The table below lists the mean nearest-neighbour distance, formation energy and density of 14 crystals that contain hafnium. All values were calculated with SCAN in VASP.

| crystal | mean nearest-neighbour distance (Å) | formation energy (eV/atom) | density (g/cm³) |
|---|---|---|---|
| Hf6FeSb2 (P-62m) | 2.76 | −0.455 | 12.693 |
| Hf2Co (antifluorite) | 2.63 | −0.107 | 12.309 |
| Zr2Hf2C (P4/mmm) | 2.46 | −0.328 | 9.641 |
| HfTaRu4Si4 (P4/mmm) | 2.44 | −0.566 | 9.832 |
| ZrHfSO (P3m1) | 2.42 | −2.066 | 9.084 |
| HfTiSO (P3m1) | 2.33 | −2.006 | 8.657 |
| Ba2ZrHfO6 (Fm-3m) | 2.25 | −3.732 | 7.298 |
| BaSrZrHfO6 (F-43m) | 2.24 | −3.706 | 6.870 |
| HfTi2W3N6 (P3m1) | 2.16 | −0.931 | 12.490 |
| HfTiPb2O6 (Fm-3m) | 2.14 | −2.705 | 9.495 |
| CaHfO3 (P4mm) | 2.08 | −3.638 | 6.543 |
| HfO2 (Pca2_1) | 2.04 | −3.904 | 10.713 |
| HfGeO3 (P4mm) | 2.04 | −2.550 | 7.390 |
| MgHfO3 (P4mm) | 1.99 | −3.196 | 6.213 |

The mean nearest-neighbour distance ranges from 1.99 Å for MgHfO3 to 2.76 Å for Hf6FeSb2. Broadly, the formation energy follows the mean nearest-neighbour distance: a larger mean nearest-neighbour distance mostly goes with a higher formation energy. Ba2ZrHfO6 and HfGeO3 show an exception. The mean nearest-neighbour distance is larger for Ba2ZrHfO6 (2.25 Å, against 2.04 Å for HfGeO3), yet the formation energy of Ba2ZrHfO6 is lower: −3.732 eV/atom against −2.550 eV/atom. The mean nearest-neighbour distance hardly differs between HfTi2W3N6 and HfTiPb2O6, at 2.16 Å and 2.14 Å. Their formation energies, −0.931 eV/atom and −2.705 eV/atom, differ clearly.